**Films that contain platinum: surface energy and mean nearest-neighbour distance**

The table below lists surface energy and mean nearest-neighbour distance for 11 films that contain platinum. All values were calculated with PBEsol in VASP.

| crystal | crystal structure | film | surface energy (J/m²) | mean nearest-neighbour distance (Å) |
|---|---|---|---|---|
| NbPt2(010) | Immm | 9.9 Å | 3.061 | 2.741 |
| VNiPt(100) | Imm2 | 6.6 Å | 2.769 | 2.461 |
| Hf4CdPt(100) | C2/m | 16.9 Å | 2.717 | 2.868 |
| PtRh(110) | P4/mmm | 9.6 Å | 2.533 | 2.677 |
| CuPt(11-20) | R-3m | 8.1 Å | 2.284 | 2.571 |
| TiPt3(111) | Cu3Au type | 6.8 Å | 2.109 | 2.692 |
| FePt(101) | P4/mmm | 4.4 Å | 2.087 | 2.555 |
| Pt2Si(101) | I4/mmm | 16.4 Å | 1.530 | 2.421 |
| CsRbPt3S4(110) | Fmm2 | 11.0 Å | 0.890 | 2.537 |
| NiPt2Te3(100) | C2/m | 8.3 Å | 0.636 | 2.507 |
| Rb4PdPtC4(11-20) | P-3m1 | 10.7 Å | 0.328 | 2.076 |

Hf4CdPt(100) has the largest mean nearest-neighbour distance in the table, at 2.868 Å. Rb4PdPtC4(11-20) has the smallest, at 2.076 Å. Crystals with a larger mean nearest-neighbour distance mostly have a higher surface energy as well. It is a tendency, not a strict rule. Compare TiPt3(111) with VNiPt(100). TiPt3(111) has the larger mean nearest-neighbour distance of the two, 2.692 Å against 2.461 Å. Its surface energy is still lower, 2.109 J/m² against 2.769 J/m².